# Computed ionisation energy, electron affinity and minimum direct gap for a set of films with (11-20) faces

We report the ionisation energy, electron affinity and minimum direct gap of 15 films with (11-20) faces. Every value results from a calculation with LAK in VASP. A preceding relaxation with r2SCAN provides the crystal structures used here.

```
crystal          crystal structure             film  ionisation energy (eV)  electron affinity (eV)  minimum direct gap (eV)
Cs2PtC2(11-20)               P-3m1            5.8 Å                    1.04                   0.414                      1.3
CaGaGeH(11-20)                P3m1            4.2 Å                    4.15                   3.398                      1.3
KBiS2(11-20)                  R-3m            6.1 Å                    4.38                   3.350                      1.0
Sn2TeSe(11-20)                R-3m            4.3 Å                    4.78                   3.535                      1.5
GeTe(11-20)                    R3m           10.4 Å                    4.81                   4.029                      0.9
NaInSe2(11-20)                R-3m            6.0 Å                    4.99                   3.442                      1.6
Si3Sn(11-20)                  P3m1  6.0 Å, H-capped                    5.32                   2.753                      2.8
InAlN2(11-20)                  R3m            9.9 Å                    5.33                   4.007                      1.4
AlInSbP(11-20)                P3m1            8.5 Å                    5.36                   3.589                      1.8
HgCdTe2(11-20)                P3m1            4.6 Å                    5.48                   3.378                      2.1
HgPbS2(11-20)                  R3m            6.1 Å                    5.56                   3.776                      1.9
Al2PN(11-20)                  P3m1            6.9 Å                    5.58                   3.377                      2.2
MgCdSe2(11-20)                R-3m            3.9 Å                    5.66                   3.951                      1.7
ZnHgTeSe(11-20)               P3m1            6.5 Å                    5.70                   4.007                      1.7
GaInP2(11-20)                 P3m1            4.0 Å                    5.94                   3.665                      2.4
```

A larger minimum direct gap mostly goes with a higher ionisation energy in this set. The trend does not hold for Si3Sn(11-20) and ZnHgTeSe(11-20). Although the minimum direct gap of Si3Sn(11-20) is larger (2.8 eV against 1.7 eV), its ionisation energy is lower (5.32 eV against 5.70 eV).